The table below gives the calculated mean nearest-neighbour distance, minimum direct gap and electron affinity of 9 films that contain barium, obtained with HSE06 in the unnamed code.

| crystal | crystal structure | film | mean nearest-neighbour distance (Å) | minimum direct gap (eV) | electron affinity (eV) |
|---|---|---|---|---|---|
| BaMgF4(010) | Cmc2_1 | 21.9 Å | 2.08 | 8.599 | 0.847 |
| Ba2Cu2O3(100) | C2/m | 12.9 Å | 1.98 | 3.469 | 1.200 |
| Ba4P2O(110) | Cmce | 16.2 Å | 2.81 | 1.546 | 1.304 |
| Ba3MoO6(010) | C2/m | 6.0 Å | 2.10 | 3.568 | 1.502 |
| BaAgSeF(100) | P4/nmm | 8.6 Å | 2.59 | 2.045 | 2.179 |
| BaMoO4(001) | I4_1/a | 9.5 Å | 1.92 | 5.628 | 2.378 |
| Ba2HfSe4(100) | I4/mmm | 5.1 Å | 2.76 | 2.544 | 2.769 |
| BaAgP(11-20) | P6_3/mmc | 6.6 Å | 2.73 | 0.710 | 3.178 |
| BaNiF6(11-20) | R-3m | 11.0 Å | 1.89 | 3.866 | 6.589 |

Of these crystals, BaMgF4(010) has the largest minimum direct gap, at 8.599 eV, whilst BaAgP(11-20) has the smallest minimum direct gap, at 0.710 eV. On the whole, the minimum direct gap is smaller where the mean nearest-neighbour distance is larger. One exception is BaMgF4(010), whose mean nearest-neighbour distance of 2.08 Å is larger than the 1.89 Å of BaNiF6(11-20), whilst its minimum direct gap, 8.599 eV, is larger than 3.866 eV.